We calculated the density and volume per atom of 6 crystals that contain terbium with SevenNet-0, running the calculations in SevenNet. The table gathers the results. One column needs no calculation at all: the mean atomic mass comes straight from the formula.

\begin{tabular}{lrrrr}
\hline
crystal & structure & density (g/cm³) & mean atomic mass (u) & volume per atom (Å³) \\
\hline
TbBi & rock salt & 9.493 & 183.95 & 32.18 \\
TbTe2 & P4/nmm & 7.792 & 138.04 & 29.42 \\
TbAs & rock salt & 7.733 & 116.93 & 25.11 \\
Tb3Al & Cu3Au type & 7.688 & 125.94 & 27.20 \\
TbVO4 & I4\_1/amd & 5.439 & 45.64 & 13.94 \\
TbY2ClO4 & P4/mmm & 5.248 & 54.52 & 17.25 \\
\hline
\end{tabular}

Ranking the table by volume per atom gives the same sequence as ranking it by mean atomic mass, with no crystal out of place. For volume per atom, the table runs from 13.94 Å³ for TbVO4 up to 32.18 Å³ for TbBi.